### Results for crystals of four elements: minimum direct gaps

For 20 crystals of four elements, the table lists minimum direct gaps. These are calculated values, obtained with PBEsol in CP2K 2026.2. The structures had already been relaxed with r2SCAN before any of these calculations. I worked out the mean atomic mass from each formula, so it isn't a product of the calculations.

| crystal | mean atomic mass (u) | minimum direct gap (eV) |
|---|---|---|
| LiBiTeO6 (Imma) | 48.8 | 0.45 |
| RbAuH2S2 (Pm) | 58.1 | 1.19 |
| Al2SnPbO6 (I-42m) | 47.6 | 1.31 |
| SrTi2PbO6 (Fm-3m) | 48.7 | 1.85 |
| SrTi2PbO6 (P4/mmm) | 48.7 | 2.01 |
| BaSr2Ti3O9 (P4/mmm) | 40.0 | 2.04 |
| HfSnPb2O6 (Fm-3m) | 80.8 | 2.47 |
| NaSn2BiO6 (P4/mmm) | 56.5 | 2.52 |
| CsKNb2O6 (R3m) | 45.4 | 2.81 |
| Li2TiTeO6 (R3) | 28.5 | 2.83 |
| Sr2TiSnO6 (I4/m) | 43.8 | 3.06 |
| LaAl2BiO6 (P4/mmm) | 49.8 | 3.13 |
| Ba2HfTiO6 (Amm2) | 59.7 | 3.18 |
| ZnSi2SnO6 (C2/c) | 33.6 | 3.28 |
| Ca3HfGeO7 (I4mm) | 40.3 | 3.38 |
| LaLuAl2O6 (P-3m1) | 46.4 | 3.61 |
| KSeCN (Pbcm) | 36.0 | 3.61 |
| SrCaZr2O6 (I-42m) | 40.6 | 3.73 |
| BaHf2PbO6 (Pmm2) | 79.8 | 3.73 |
| Lu2TaNbO8 (C2) | 62.6 | 3.77 |

I can't see any clear relation between mean atomic mass and minimum direct gap in this table. LiBiTeO6 and SrTi2PbO6 (P4/mmm) have almost the same mean atomic mass (48.8 u and 48.7 u), but their minimum direct gap differs clearly (0.45 eV against 2.01 eV). Of all the crystals here, Lu2TaNbO8 has the largest minimum direct gap (3.77 eV) and LiBiTeO6 the smallest (0.45 eV). Calculations of this kind can't tell us whether all of these crystals can actually be made, and some of them exist only on paper.